For 15 crystals that contain silver, we report the density of states near the Fermi level and Fermi velocity as obtained from calculations with WC, run in FLEUR MaX-R8.1. Structural relaxation was done in a separate, earlier step with PBEsol, and the values here were computed on the resulting structures. Unlike the other columns, the mean atomic mass is not calculated in these runs. It is derived from the formula alone.

| crystal | structure | DOS within 0.2 eV of the Fermi level (states/eV per atom) | mean atomic mass (u) | mean Fermi velocity (×10⁵ m/s) |
|---|---|---|---|---|
| AlAgAu | R3m | 0.25 | 111 | 10.477 |
| CuAg | P3m1 | 0.29 | 86 | 11.168 |
| Ag3Pt | Pmmm | 0.35 | 130 | 7.790 |
| YAg2 | P6/mmm | 0.70 | 102 | 5.036 |
| InAg2Sn | P4/mmm | 0.33 | 112 | 11.567 |
| Li2AgPb | F-43m | 0.26 | 82 | 10.198 |
| LiAg2 | CdI2 type | 0.28 | 74 | 11.250 |
| ZnAgPt2 | Pmmm | 0.34 | 141 | 7.987 |
| CoCuAgSn | F-43m | 0.69 | 87 | 4.583 |
| AgSn | I4_1/amd | 0.36 | 113 | 10.500 |
| NiAg | P3m1 | 1.11 | 83 | 2.523 |
| ScAg | CsCl type | 0.84 | 76 | 4.393 |
| AlCu2Ag | P-3m1 | 0.27 | 65 | 8.021 |
| ZnAg | R-3m | 0.28 | 87 | 11.732 |
| LiAg2Si | Heusler | 0.24 | 63 | 11.107 |

A higher density of states near the Fermi level mostly goes together with a lower Fermi velocity in this set, with some exceptions. An example that runs the other way is InAg2Sn, whose density of states near the Fermi level of 0.33 states/eV per atom is higher than the 0.25 states/eV per atom of AlAgAu, while its Fermi velocity, 11.567 ×10⁵ m/s, is higher than the 10.477 ×10⁵ m/s found for AlAgAu. Another case of this kind involves CuAg and Li2AgPb. With 0.29 states/eV per atom, the density of states near the Fermi level of CuAg is higher than the 0.26 states/eV per atom found for Li2AgPb, and yet the Fermi velocity of CuAg (11.168 ×10⁵ m/s) is higher than that of Li2AgPb (10.198 ×10⁵ m/s). The density of states near the Fermi level ranges from 0.24 states/eV per atom for LiAg2Si up to 1.11 states/eV per atom for NiAg.